# Table of mean nearest-neighbour distance and minimum direct gap for crystals of two elements

We calculated the mean nearest-neighbour distance and minimum direct gap of 8 crystals of two elements with PBE in VASP 6.6.1, and the table summarizes the results. The mean atomic mass in the table is not a result of the calculations. It follows directly from the formula.

```
crystal,structure,mean nearest-neighbour distance (Å),mean atomic mass (u),minimum direct gap (eV)
BeF2,fluorite,1.98,16,7.3
SiO2,P6_422,1.62,20,5.7
LiCl,CsCl type,2.84,21,5.2
GeO2,P6_422,1.75,35,2.7
Nb2O5,Pbam,1.86,38,2.6
LiBr,wurtzite,2.55,43,4.9
SnO2,P6_422,1.95,50,1.9
Si3Sn,Pmn2_1,2.42,51,0.2
```

Crystals with a higher mean atomic mass mostly have a smaller minimum direct gap, though this is a tendency and not a strict rule. Compare LiBr with GeO2. Although LiBr has the higher mean atomic mass (43 u versus 35 u), its minimum direct gap of 4.9 eV is larger than the 2.7 eV of GeO2. Down the group, the minimum direct gap falls steadily: SiO2 5.7 eV, GeO2 2.7 eV, SnO2 1.9 eV. The minimum direct gap is largest for BeF2 (7.3 eV) and smallest for Si3Sn (0.2 eV).